# Calculated Debye temperature, longitudinal speed of sound and elastic constant C12 for crystals that contain zirconium

For 7 crystals that contain zirconium, the Debye temperature, longitudinal speed of sound and elastic constant C12 given below were calculated with PET-OMat-S using UPET.

| crystal | elastic Debye temperature (K) | longitudinal speed of sound (km/s) | C12 (GPa) |
|---|---|---|---|
| ZrHf (WC type) | 259.20 | 4.06 | 63.0 |
| ZrPdGe (half-Heusler) | 317.68 | 5.01 | 101.0 |
| ZrHfTaN3 (P-3m1) | 459.06 | 5.96 | 176.1 |
| ZrHf3N4 (I4/mmm) | 487.28 | 5.98 | 119.1 |
| ZrCo2Si2 (I4/mmm) | 541.32 | 6.86 | 126.0 |
| Zr4AlN3 (P6_3/mmc) | 564.83 | 7.09 | 103.6 |
| ZrTi3Nb2N6 (P4/mmm) | 666.57 | 8.11 | 229.5 |

Among these crystals, ZrHf has the lowest elastic constant C12, 63.0 GPa, while that of ZrTi3Nb2N6 is highest, 229.5 GPa. A higher elastic constant C12 tends to go with a higher Debye temperature in this table. ZrHfTaN3 and Zr4AlN3 go against this tendency: ZrHfTaN3 has the higher elastic constant C12 (176.1 GPa against 103.6 GPa), yet its Debye temperature, 459.06 K, is lower than that of Zr4AlN3, 564.83 K. The 4 crystals that contain nitrogen have a mean elastic constant C12 of 157.1 GPa, the others one of 96.7 GPa.